### Computed band gap, effective electron mass and effective hole mass for a set of crystals that contain boron

We calculated the band gap, effective electron mass and effective hole mass of 10 crystals that contain boron with WC, using GPAW, and collect the results in the table below. Structural relaxation had been carried out separately with r2SCAN before the properties were computed.

| crystal | structure | band gap (eV) | electron mass (mₑ) | hole mass (mₑ) |
|---|---|---|---|---|
| Ba2MgB2O6 | R-3m | 4.7 | 0.50 | 1.2 |
| Ba2CaB2O6 | R-3m | 4.2 | 0.50 | 1.5 |
| Ba2ZnB2O6 | R-3m | 3.6 | 0.46 | 1.2 |
| Sc3Al3GaBN8 | Pm | 2.3 | 0.32 | 1.6 |
| Sc3Al3B2N8 | Pm | 2.0 | 0.45 | 1.4 |
| LuScB2S6 | R-3 | 1.6 | 1.02 | 0.6 |
| CuBSeS | P-4 | 1.5 | 0.48 | 0.5 |
| GaB2Sb2As | Imm2 | 0.4 | 0.30 | 0.2 |
| B2PN | Pmn2_1 | 0.4 | 0.65 | 0.4 |
| GaB2SbP2 | P3m1 | 0.3 | 0.32 | 0.2 |

The effective hole mass and the band gap are positively correlated: where the effective hole mass is larger, the band gap is usually larger too. Comparing Sc3Al3GaBN8 and Ba2MgB2O6 shows a deviation from this behaviour, since Sc3Al3GaBN8 combines a larger effective hole mass (1.6 mₑ against 1.2 mₑ) with a band gap that is smaller (2.3 eV against 4.7 eV).